For 9 films that contain cadmium, band gap, electron affinity and ionisation energy were calculated with HSE06@PBE in GPAW 26.7.0 and are given in the table. These calculations used structures relaxed previously with PBEsol.

```
crystal           crystal structure                   film  band gap (eV)  electron affinity (eV)  ionisation energy (eV)
SrCdSbF(100)                 P4/nmm                  8.9 Å          1.040                    2.30                     3.3
MgCdTe2(11-20)                 P3m1                  9.1 Å          2.817                    3.27                     6.1
Zn2CdTe3(100)                 I-4m2                 11.0 Å          2.304                    3.28                     5.6
MgZnCd2S4(11-20)               P3m1                  6.0 Å          3.396                    3.39                     6.8
CdS2(001)                      Pa-3                  6.3 Å          2.198                    3.48                     5.7
Zn2Cd2S3O(11-20)                  –  8 Å, O at the surface          2.963                    3.80                     6.8
CdSbS2Br(010)                  C2/m                  7.8 Å          2.665                    3.94                     6.6
ZnCdHgS3(11-20)                P3m1                  6.0 Å          2.554                    3.96                     6.5
Cd2As2O7(110)                  C2/m                 10.9 Å          3.643                    4.93                     8.6
```

On the whole, a higher ionisation energy went with a larger band gap in this table. The comparison of CdS2(001) with Zn2CdTe3(100) ran the other way. With 5.7 eV against 5.6 eV, CdS2(001) had the higher ionisation energy, yet its band gap of 2.198 eV was smaller than the 2.304 eV of Zn2CdTe3(100). Of the crystals listed, Cd2As2O7(110) had the largest band gap, 3.643 eV, and SrCdSbF(100) the smallest band gap, 1.040 eV.